### Table of minimum optical phonon frequency, density and maximum zone-centre phonon frequency without LO shift for crystals that contain aluminium

The table lists 17 crystals that contain aluminium with their minimum optical phonon frequency, density and maximum zone-centre phonon frequency without LO shift. All values were calculated with revPBE in SIESTA 5.4.2.

| crystal | min. optical phonon at Γ (cm⁻¹) | density (g/cm³) | max. phonon at Γ, no LO shift (cm⁻¹) |
|---|---|---|---|
| TiAlCoCu (Pmmm) | 93.2 | 6.1 | 339.69 |
| AlMoN2 (P-3m1) | 217.2 | 6.6 | 693.48 |
| LiAl2Pd (Heusler) | 178.6 | 4.8 | 423.43 |
| Al2Cu (P-3m1) | 151.6 | 4.4 | 345.40 |
| Al4C3 (R-3m) | 166.0 | 2.9 | 845.06 |
| InAlN2 (P-4m2) | 194.6 | 5.3 | 607.24 |
| Sc3AlC (Pm-3m) | 188.5 | 3.1 | 445.25 |
| TiAlCoPt (Pmmm) | 97.3 | 9.5 | 326.60 |
| Al2NiRh (P4/mmm) | 156.3 | 6.9 | 390.25 |
| Al3SbAs2 (Imm2) | 78.4 | 3.7 | 340.51 |
| GaAlSb2 (P3m1) | 46.6 | 4.5 | 305.62 |
| InAlN2 (P3m1) | 143.7 | 5.2 | 689.49 |
| TiAlCoNi (Pmmm) | 91.9 | 6.2 | 339.54 |
| Mn3AlC (Pm-3m) | 210.2 | 6.0 | 712.88 |
| LaAl4 (I4/mmm) | 111.0 | 3.8 | 367.25 |
| Al2Ni (P-3m1) | 166.4 | 4.5 | 357.55 |
| Y2AlSi2Sn (C2/m) | 95.7 | 4.9 | 295.37 |

No clear pattern connects the density with the maximum zone-centre phonon frequency without LO shift in this table. Compare TiAlCoCu with Mn3AlC. Their density is close, 6.1 g/cm³ and 6.0 g/cm³. But the maximum zone-centre phonon frequency without LO shift is 339.69 cm⁻¹ for TiAlCoCu and 712.88 cm⁻¹ for Mn3AlC. The density is highest for TiAlCoPt (9.5 g/cm³) and lowest for Al4C3 (2.9 g/cm³). The mean density is 7.3 g/cm³ for the 3 crystals that contain cobalt, and 4.8 g/cm³ for the rest.